Computed ionisation energy and minimum direct gap for films with (11-20) faces

Listed are 18 films with (11-20) faces with their ionisation energy and minimum direct gap, each calculated with PBE+D3(BJ) in VASP 6.6.1. All structures used here had previously been relaxed with PBEsol.

| crystal | crystal structure | film | ionisation energy (eV) | minimum direct gap (eV) |
|---|---|---|---|---|
| Na3LiS4(11-20) | P-6m2 | 8.6 Å | 4.1 | 1.350 |
| CuCl(11-20) | wurtzite | 9.3 Å | 5.2 | 1.345 |
| Zn3BeSeS3(11-20) | P3m1 | 9.4 Å | 5.8 | 2.566 |
| Zn2SeS(11-20) | R3m | 5.8 Å | 5.8 | 2.244 |
| Al2BiAs(11-20) | R3m | 4.2 Å | 5.0 | 1.671 |
| SiGe2Sn(11-20) | R3m | 8.2 Å, H-capped | 4.5 | 1.153 |
| Zn3SeS2(11-20) | P3m1 | 3.9 Å | 5.9 | 2.731 |
| SnC(11-20) | wurtzite | 3.6 Å, H-capped | 5.4 | 4.068 |
| Ga2SbAs(11-20) | R3m | 8.3 Å | 4.7 | 0.933 |
| GaP(11-20) | wurtzite | 9.6 Å | 5.4 | 1.874 |
| NaBiS2(11-20) | R-3m | 16.1 Å | 4.8 | 1.563 |
| GaAlSb2(11-20) | R3m | 8.7 Å | 4.7 | 1.007 |
| Ga3SbAs2(11-20) | P3m1 | 6.2 Å | 4.8 | 0.429 |
| Li2SnN2(11-20) | P-3m1 | 8.1 Å | 4.3 | 0.726 |
| Ga5As3P2(11-20) | R3m | 7.9 Å | 5.1 | 1.572 |
| ZnCd2Te3(11-20) | P3m1 | 9.0 Å | 5.2 | 1.601 |
| CsKBr2(11-20) | P-3m1 | 4.7 Å | 6.1 | 4.353 |
| BeGeAs2(11-20) | R3m | 3.8 Å | 5.3 | 1.320 |

The ionisation energy ranges from 4.1 eV for Na3LiS4(11-20) to 6.1 eV for CsKBr2(11-20). A higher ionisation energy mostly goes with a larger minimum direct gap. An exception is Ga3SbAs2(11-20): its ionisation energy is higher than that of Na3LiS4(11-20) (4.8 eV against 4.1 eV), yet its minimum direct gap is smaller (0.429 eV against 1.350 eV).